For 11 crystals of space group P-43m we computed the volume per atom and density with MACE-MPA-0 in MACE, and the results are collected in the table. The mean atomic mass in the table is not a result of the calculations but follows directly from the formula.

| crystal | volume per atom (Å³) | mean atomic mass (u) | density (g/cm³) |
|---|---|---|---|
| In4Sb3N | 29.73 | 105 | 5.9 |
| Sn7C | 29.36 | 105 | 6.0 |
| Ga3InAs4 | 25.28 | 78 | 5.1 |
| SnPb4C3 | 23.57 | 123 | 8.7 |
| In4P3N | 23.42 | 71 | 5.0 |
| AlGa3P4 | 20.86 | 45 | 3.6 |
| Mg3Cu3P4 | 18.16 | 39 | 3.5 |
| Co4Cu5Si3 | 13.40 | 53 | 6.6 |
| B4As3P | 13.29 | 37 | 4.7 |
| MgZn3O4 | 12.34 | 36 | 4.8 |
| SiC7 | 6.83 | 14 | 3.4 |

There is a tendency in the table: a higher density mostly comes with a higher mean atomic mass. An example that breaks the trend is Co4Cu5Si3, which has a higher density than In4Sb3N (6.6 g/cm³ and 5.9 g/cm³) but a mean atomic mass that is lower (53 u and 105 u). The lower density of In4Sb3N comes from the space its atoms fill. At 29.73 Å³ per atom, against 13.40 Å³ for Co4Cu5Si3, this more than offsets their greater mass. A further exception is MgZn3O4 compared with AlGa3P4: MgZn3O4 has the higher density (4.8 g/cm³ against 3.6 g/cm³), yet its mean atomic mass is lower (36 u against 45 u). Density is the mean atomic mass divided by the volume per atom. The heavier atoms of AlGa3P4 are spread over 20.86 Å³ each, against 12.34 Å³ for MgZn3O4, so AlGa3P4 ends up less dense. Of the crystals in the table, 4 contain phosphorus. Their mean density is 4.2 g/cm³, while the others have a mean of 5.8 g/cm³.